# Maximum zone-centre phonon frequency without LO shift, density and volume per atom in a set of crystals that contain titanium

This brief collects calculated values of maximum zone-centre phonon frequency without LO shift, density and volume per atom for 8 crystals that contain titanium. All calculations were done with PET-OMat-S in UPET 0.3.1.

```
crystal      structure  max. phonon at Γ, no LO shift (cm⁻¹)  density (g/cm³)  volume per atom (Å³)
Ti2Ta2NiIr5       P4mm                                 257.3             16.0                15.320
Ti2Ta2Si3Ge       Pmm2                                 412.9              8.0                15.861
TiTaVN3           Imm2                                 607.8              9.1                 9.835
ZrTiO4            C2/m                                 827.1              4.1                13.664
HfTiMo2Si4        C2/m                                 438.5              7.1                15.536
ZrTiWC2            R3m                                 592.4              8.9                12.890
TiW               Cmmm                                 210.8             11.9                16.222
TiO2          P4_2/nmc                                 627.7              4.3                10.168
```

The highest density in the table belongs to Ti2Ta2NiIr5, at 16.0 g/cm³, and the lowest to ZrTiO4, at 4.1 g/cm³. Crystals with a higher density tend to have a lower maximum zone-centre phonon frequency without LO shift. For TiTaVN3 and Ti2Ta2Si3Ge, the relation is reversed. The density of TiTaVN3 is higher (9.1 g/cm³ against 8.0 g/cm³), but its maximum zone-centre phonon frequency without LO shift is higher (607.8 cm⁻¹ against 412.9 cm⁻¹).